### Crystals that contain iron: formation energy, density of states near the Fermi level and net spin moment per atom

For 9 crystals that contain iron, SIESTA calculations at the PBEsol level give the formation energy, density of states near the Fermi level and net spin moment per atom shown below. The mean atomic mass is derived from the formula alone.

```
crystal            formation energy (eV/atom)  mean atomic mass (u)  DOS within 0.2 eV of the Fermi level (states/eV per atom)  net moment per atom (μB)
FePdB2 (I-4m2)                          -0.22                    46                                                        0.6                       0.2
LaFeO3 (R-3c)                           -2.57                    49                                                        0.5                       0.6
FeRuO3 (R3c)                            -1.14                    41                                                        0.5                       0.7
FeCoB (Ima2)                            -0.38                    42                                                        0.7                       1.0
FeCoPd (P-3m1)                           0.08                    74                                                        0.9                       1.6
FeCoNi (Imm2)                            0.01                    58                                                        1.1                       1.6
Mn4FeCo3 (P4/mmm)                        0.04                    57                                                        0.9                       1.9
Fe2Pd (CdI2 type)                        0.10                    73                                                        1.1                       1.9
Fe5Pt3 (Im-3m)                          -0.03                   108                                                        1.3                       2.0
```

Crystals with a larger net spin moment per atom mostly have a higher density of states near the Fermi level as well. Against this tendency, the net spin moment per atom of Mn4FeCo3 exceeds that of FeCoNi (1.9 μB against 1.6 μB), while its density of states near the Fermi level is lower: 0.9 states/eV per atom against 1.1 states/eV per atom. The largest net spin moment per atom belongs to Fe5Pt3 (2.0 μB), the smallest to FePdB2 (0.2 μB).